Below are the density of states near the Fermi level and work function for 13 films that contain indium. All values are my own calculations, done with PBEsol in Quantum ESPRESSO 7.5.

\begin{tabular}{lrrrr}
\hline
crystal & crystal structure & film & DOS within 0.2 eV of the Fermi level (states/eV per atom) & work function (eV) \\
\hline
InN(110) & rock salt & 9.8 Å & 0.1 & 4.487 \\
InAgSe2(100) & P4/nmm & 3.9 Å & 0.2 & 4.372 \\
Al2InCu3(100) & – & 11 Å, In at the surface & 0.3 & 4.241 \\
GaIn4Te5(100) & C2/m & 18.6 Å & 0.4 & 4.346 \\
InCu6Sn(0001) & – & 8 Å, In at the surface & 0.4 & 4.647 \\
Li2InPd(110) & F-43m & 8.9 Å & 0.5 & 4.004 \\
In5Sn(010) & C2/m & 5.1 Å & 0.5 & 3.987 \\
In2TlPb3(010) & – & 10 Å, Tl at the surface & 0.5 & 3.764 \\
InNi2Sb(100) & Pmn2\_1 & 7.7 Å & 0.5 & 4.564 \\
InPt4Sb(010) & C2/m & 4.0 Å & 0.5 & 4.879 \\
LaIn3(111) & Cu3Au type & 5.4 Å & 0.5 & 3.458 \\
InNi(10-10) & P6/mmm & 12.0 Å & 0.6 & 4.224 \\
In6Sb4As5P5(11-20) & – & 10 Å, Sb at the surface & 0.7 & 4.707 \\
\hline
\end{tabular}

Of all entries, InPt4Sb(010) comes out with the largest work function (4.879 eV). The smallest work function is that of LaIn3(111), at 3.458 eV. There is no clear tendency linking density of states near the Fermi level and work function among these entries. Averaged over the 3 crystals that contain antimony, the work function is 4.717 eV. For the rest it is 4.153 eV.